Data on minimum direct gap and formation energy for crystals that contain calcium

Using SIESTA with PBEsol+D3(BJ), we calculated the minimum direct gap and formation energy of 8 crystals that contain calcium, and the results are collected in the table. Unlike the other columns, the mean atomic mass comes directly from the formula, not from calculation. These calculations leave open whether each crystal can be made. Some are known only on paper.

\begin{tabular}{lrrrr}
\hline
crystal & structure & minimum direct gap (eV) & mean atomic mass (u) & formation energy (eV/atom) \\
\hline
Ca2MgO3 & P-3m1 & 4.49 & 25.4 & -3.161 \\
BaCaC2O6 & R-3m & 4.30 & 29.7 & -2.406 \\
Ca2BrCl3 & P-6m2 & 4.17 & 44.4 & -2.356 \\
Ca2In2O5 & Ima2 & 1.10 & 43.3 & -2.342 \\
CaBiS2F & P4/nmm & 0.78 & 66.4 & -1.977 \\
CaCdS2O8 & Amm2 & 4.17 & 28.7 & -1.892 \\
CaSi6N8 & Imm2 & 3.31 & 21.4 & -1.424 \\
Ca2ZnN2 & I4/mmm & 0.92 & 34.7 & -1.116 \\
\hline
\end{tabular}

Across the table, formation energy mostly falls as minimum direct gap increases, so a larger minimum direct gap tends to mean a lower formation energy. For CaCdS2O8 (minimum direct gap 4.17 eV, formation energy −1.892 eV/atom) and Ca2In2O5 (minimum direct gap 1.10 eV, formation energy −2.342 eV/atom), the tendency fails: the larger minimum direct gap belongs to CaCdS2O8, yet its formation energy is higher. The 4 crystals that contain oxygen have a mean formation energy of −2.450 eV/atom, the others one of −1.718 eV/atom. Among all entries, Ca2ZnN2 shows the highest formation energy (−1.116 eV/atom) and Ca2MgO3 the lowest (−3.161 eV/atom).